### Calculated effective electron mass and band gap of crystals of space group P3_121

Using GPAW 26.7.0, I obtained the effective electron mass and band gap of 6 crystals of space group P3_121 at the LDA level. These calculated values are listed in the table. Before these calculations, I had relaxed all structures with PBEsol. Unlike the other columns, the mean atomic mass is not a result of the calculations but is fixed by the formula.

```
crystal,electron mass (mₑ),mean atomic mass (u),band gap (eV)
CdF2,0.331,50.14,1.96
ZnF2,0.503,34.46,3.58
MgF2,2.497,20.77,6.22
BeCl2,0.393,26.64,6.23
BeH2,0.944,3.68,6.42
BeF2,0.608,15.67,7.98
```

On the whole, the band gap falls as the mean atomic mass rises: where the mean atomic mass is higher, the band gap is mostly smaller. The trend breaks down for BeCl2 relative to MgF2. Its mean atomic mass is higher, at 26.64 u against 20.77 u, but its band gap is larger, at 6.23 eV against 6.22 eV. Splitting the table, the 3 crystals that contain beryllium average 6.88 eV in band gap, while the others average 3.92 eV. Band gaps calculated with LDA are usually smaller than measured ones.